Calculations with PBEsol, run in Quantum ESPRESSO, supplied the band gap and formation energy of the 8 crystals that contain indium collected in the table below. The mean atomic mass does not come from the calculations at all but simply from the composition in the formula.

```
crystal,structure,mean atomic mass (u),band gap (eV),formation energy (eV/atom)
YSc2In3N6,C2/m,51,0.264,-0.88
Sc2Ga5InN8,P-42m,42,2.021,-0.76
AlIn3As2P2,Fmm2,73,0.567,-0.27
LiInAg6S4,I222,75,1.069,-0.20
Al3In3As4N2,P3m1,63,0.000,-0.14
AlGa2In5Sb5P3,Pm,90,0.000,-0.11
InCuPd2,P3m1,98,0.000,-0.02
Al4In2Sb5N,P3m1,80,0.000,0.03
```

There is a general trend linking the two properties. Crystals whose band gap is larger mostly have a formation energy that is lower. The trend does not always hold. LiInAg6S4 has a larger band gap than YSc2In3N6 (1.069 eV against 0.264 eV), yet its formation energy is higher: -0.20 eV/atom compared with -0.88 eV/atom. Among the 4 entries that contain aluminium, the mean band gap is 0.142 eV, while for the others it is 0.839 eV.

Calculations of this kind cannot tell whether all of these crystals can actually be made, and some of them exist only on paper.